This table holds minimum optical phonon frequency and Young's modulus of 8 crystals of three elements, all worked out by calculation in GPAW with r2SCAN.

```
crystal               min. optical phonon at Γ (cm⁻¹)  Young's modulus (GPa)
InTlTe2 (I4/mcm)                                14.21                     34
Hg3TeS2 (P3m1)                                  10.68                     34
LiInAg2 (Heusler)                               87.10                     55
ZnCdSe2 (P-4m2)                                 53.61                     57
Y4As2S3 (P-6m2)                                -74.81                     85
Al2SbAs (P3m1)                                  62.05                     92
YPtBi (half-Heusler)                           111.79                    119
HfTaC2 (P4/mmm)                                157.83                    524
```

- Of the crystals listed, HfTaC2 has the highest minimum optical phonon frequency (157.83 cm⁻¹). The lowest belongs to Y4As2S3 (-74.81 cm⁻¹).
- The tendency is for the Young's modulus to be higher in crystals whose minimum optical phonon frequency is higher.
- InTlTe2 goes against this. Its minimum optical phonon frequency is higher than that of Y4As2S3 (14.21 cm⁻¹ against -74.81 cm⁻¹), yet its Young's modulus is lower (34 GPa against 85 GPa).

Any negative value among the phonon frequencies marks an imaginary mode, and so an unstable structure in this form.